**Densities of states near the Fermi level across crystals of space group P3m1**

For 8 crystals of space group P3m1, the table gives the densities of states near the Fermi level as PBE+SOC calculations in SIESTA 5.4.2 yield them. All calculations start from structures that PBE had already relaxed. The mean atomic mass in the table follows from the formula and not from the calculations.

| crystal | DOS within 0.2 eV of the Fermi level (states/eV per atom) | mean atomic mass (u) |
|---|---|---|
| NbVN2 | 0.55 | 43 |
| Hg2BiBr | 0.44 | 173 |
| Hg2SbBr | 0.32 | 151 |
| Ge5C3 | 0.26 | 50 |
| Hg2PBr | 0.26 | 128 |
| GePb3C2 | 0.22 | 120 |
| GeSn3C2 | 0.21 | 75 |
| Ge5Sn3 | 0.05 | 90 |

Of all entries, NbVN2 shows the highest density of states near the Fermi level (0.55 states/eV per atom), while Ge5Sn3 shows the lowest (0.05 states/eV per atom). The density of states near the Fermi level varies from crystal to crystal without any evident link to the mean atomic mass. The 4 crystals that contain germanium have a mean density of states near the Fermi level of 0.18 states/eV per atom, the others one of 0.39 states/eV per atom.